### Calculated effective electron mass and Poisson's ratio of crystals of space group Pmm2 that contain sulfur

Each row of the table below is one of 12 crystals of space group Pmm2 that contain sulfur. The columns give the effective electron mass and Poisson's ratio, which we calculated with PBE in VASP.

```
crystal,electron mass (mₑ),Poisson's ratio
MgPbSeS,0.125,0.2663
Zn4Te2SeS,0.095,0.2895
Zn3CdTe2SeS,0.082,0.3049
Zn2Cd2Te2SeS,0.070,0.3210
ZnCdSeS,0.102,0.3271
ZnCd3Te2SeS,0.062,0.3336
Mg3CdTe3S,0.173,0.3340
Mg2CdHgTe3S,0.105,0.3346
Cd4Te2SeS,0.054,0.3445
Cd4TeSe2S,0.057,0.3467
Cd4TeS3,0.084,0.3491
CaCdSeS,0.232,0.4040
```

The Poisson's ratio was highest for CaCdSeS at 0.4040 and lowest for MgPbSeS at 0.2663. In this set of crystals, the effective electron mass told us little about the Poisson's ratio. We saw no clear pattern between them.